## Computed distance to the site's neighbours, change in volume per atom and substitution energy for point defects in crystals that contain lanthanum

What the table holds is the distance to the site's neighbours, change in volume per atom and substitution energy of 8 point defects in crystals that contain lanthanum, and every value comes from a SevenNet-l3i5 calculation run in SevenNet 0.13.0.

\begin{tabular}{lrrrrr}
\hline
crystal & crystal structure & defect & mean distance to neighbours (Å) & change in volume (\%) & substitution energy (eV) \\
\hline
Li6LaYBi4 & P2/m & Ge-doped, cell of 24 atoms & 2.99 & -2.6 & 0.5 \\
LaCo2Ge2 & I4/mmm & Gd-doped, cell of 25 atoms & 3.23 & -1.3 & 0.0 \\
La & hcp & Y-doped, +0.8\% biaxial strain in the (0001) plane, cell of 36 atoms & 3.69 & -0.3 & 0.0 \\
La2Zr2O7 & Fd-3m & N-doped, cell of 44 atoms & 2.33 & 0.4 & 5.1 \\
La3GaO & Pm-3m & N-doped, cell of 35 atoms & 2.50 & 0.5 & 2.8 \\
La2BiO2 & I4/mmm & N-doped, cell of 25 atoms & 2.33 & 0.7 & 3.8 \\
Ba2LaNbO6 & C2/m & Cl-doped, cell of 30 atoms & 2.60 & 3.5 & 2.3 \\
La3AlO & Pm-3m & S-doped, cell of 40 atoms & 2.73 & 3.7 & 3.2 \\
\hline
\end{tabular}

On the whole, distance to the site's neighbours and substitution energy pull in opposite directions, in the sense that crystals whose distance to the site's neighbours is larger mostly have a lower substitution energy. One exception is S-doped La3AlO against N-doped La3GaO: S-doped La3AlO has the larger distance to the site's neighbours (2.73 Å against 2.50 Å), yet its substitution energy is higher, 3.2 eV against 2.8 eV. The defects are neutral, and their energies are for atoms exchanged with the pure elements.